Results for crystals of space group P4/nmm that contain gallium: mean nearest-neighbour distance, lattice parameter c and maximum zone-centre phonon frequency without LO shift

This table holds calculated mean nearest-neighbour distance, lattice parameter c and maximum zone-centre phonon frequency without LO shift for 6 crystals of space group P4/nmm that contain gallium. The method was SevenNet-l3i5, run in SevenNet 0.13.0.

\begin{tabular}{lrrr}
\hline
crystal & mean nearest-neighbour distance (Å) & c (Å) & max. phonon at Γ, no LO shift (cm⁻¹) \\
\hline
CaZn2Ga2 & 2.67 & 11.04 & 228.64 \\
CaGaC & 2.12 & 7.86 & 696.08 \\
MgGaN & 2.04 & 7.92 & 429.82 \\
KZn2Ga2 & 2.81 & 11.11 & 137.17 \\
CaGaO & 2.37 & 8.52 & 446.65 \\
SrZn2Ga2 & 2.73 & 10.92 & 186.10 \\
\hline
\end{tabular}

For CaGaC, the maximum zone-centre phonon frequency without LO shift is 696.08 cm⁻¹. No other crystal here reaches that. At the other end stands KZn2Ga2, with 137.17 cm⁻¹. Crystals with a larger lattice parameter c mostly have a lower maximum zone-centre phonon frequency without LO shift. Check CaZn2Ga2 and SrZn2Ga2 for yourself. CaZn2Ga2 has the larger lattice parameter c (11.04 Å, against 10.92 Å for SrZn2Ga2), yet its maximum zone-centre phonon frequency without LO shift (228.64 cm⁻¹) is higher than that of SrZn2Ga2 (186.10 cm⁻¹). CaGaC and MgGaN have nearly the same lattice parameter c, 7.86 Å and 7.92 Å. Their maximum zone-centre phonon frequency without LO shift differs clearly, 696.08 cm⁻¹ against 429.82 cm⁻¹.